## Crystals that contain arsenic and their bulk modulus, elastic constant C11, formation energy and elastic constant C44

We ran PET-OMat-S calculations in UPET for 9 crystals that contain arsenic. The table shows the resulting bulk modulus, elastic constant C11, formation energy and elastic constant C44.

<table>
<tr><th>crystal</th><th>structure</th><th>bulk modulus (GPa)</th><th>C11 (GPa)</th><th>formation energy (eV/atom)</th><th>C44 (GPa)</th></tr>
<tr><td>B2AsN</td><td>P3m1</td><td>172.4</td><td>229</td><td>0.16</td><td>107.0</td></tr>
<tr><td>Rh4PbAs</td><td>R-3m</td><td>150.4</td><td>173</td><td>−0.05</td><td>53.0</td></tr>
<tr><td>Y2AlCo2As</td><td>P4mm</td><td>67.7</td><td>119</td><td>−0.64</td><td>44.2</td></tr>
<tr><td>Ca3Ag3AsP2</td><td>P-6</td><td>63.6</td><td>114</td><td>−0.76</td><td>39.6</td></tr>
<tr><td>BeAl2SiAs4</td><td>I-42m</td><td>70.2</td><td>113</td><td>−0.32</td><td>59.4</td></tr>
<tr><td>Al4CdAs4Se</td><td>R3m</td><td>61.7</td><td>112</td><td>−0.50</td><td>29.0</td></tr>
<tr><td>KEuPt2As2</td><td>P-3m1</td><td>50.5</td><td>111</td><td>−0.77</td><td>14.9</td></tr>
<tr><td>In3As2P</td><td>I-4m2</td><td>51.3</td><td>94</td><td>−0.23</td><td>36.2</td></tr>
<tr><td>In6SbAsP2N2</td><td>P3m1</td><td>57.7</td><td>86</td><td>0.08</td><td>20.7</td></tr>
</table>

Of all crystals in the table, B2AsN has the highest elastic constant C44 (107.0 GPa). KEuPt2As2 has the lowest elastic constant C44 (14.9 GPa). Crystals with a higher elastic constant C44 tend to have a higher bulk modulus as well. Compare BeAl2SiAs4 (elastic constant C44 59.4 GPa, bulk modulus 70.2 GPa) with Rh4PbAs (elastic constant C44 53.0 GPa, bulk modulus 150.4 GPa). BeAl2SiAs4 has the higher elastic constant C44, yet the lower bulk modulus.